## Calculated density, mean nearest-neighbour distance and minimum direct gap of crystals of three elements

I've put the density, mean nearest-neighbour distance and minimum direct gap of 14 crystals of three elements into the table below. The figures come from WC calculations run in SIESTA. The mean atomic masses come straight from the chemical formulae rather than from the calculations.

```
crystal      structure  density (g/cm³)  mean nearest-neighbour distance (Å)  mean atomic mass (u)  minimum direct gap (eV)
K3BrCl2           Immm             2.28                                3.148                    45                    4.846
LiAlO2        P4_12_12             2.58                                1.815                    16                    4.507
Al2GaP3           P3m1             2.90                                2.376                    36                    2.016
Na2PdC2          P-3m1             3.23                                1.966                    35                    0.870
AlIn3P4            R3m             4.21                                2.484                    62                    1.014
AlAgS2            P3m1             4.54                                2.413                    50                    1.801
HfSn3S8           R-3m             4.69                                2.571                    66                    0.529
AlGa2Sb3            Cm             5.02                                2.667                    89                    0.194
AlCuO2            R-3m             5.12                                1.871                    31                    2.634
MgCd3Te4          Amm2             5.28                                2.809                   109                    1.047
CaCd2As2         P-3m1             5.83                                2.769                    83                    0.316
YTlTe2            R-3m             6.83                                3.153                   137                    1.167
SrHfO3          P4/mbm             7.68                                2.179                    63                    3.767
NbFeSb    half-Heusler             8.66                                2.563                    90                    1.127
```

The mean nearest-neighbour distance ranges from 1.815 Å for LiAlO2 up to 3.153 Å for YTlTe2. In most cases a larger mean nearest-neighbour distance goes with a higher mean atomic mass, although there are exceptions. The trend breaks down for K3BrCl2 and NbFeSb. Although K3BrCl2 has the larger mean nearest-neighbour distance of the two (3.148 Å and 2.563 Å), its mean atomic mass is lower than that of NbFeSb (45 u and 90 u). The mean nearest-neighbour distance hardly differs between K3BrCl2 (3.148 Å) and YTlTe2 (3.153 Å), whereas the mean atomic mass does: 45 u for K3BrCl2, 137 u for YTlTe2.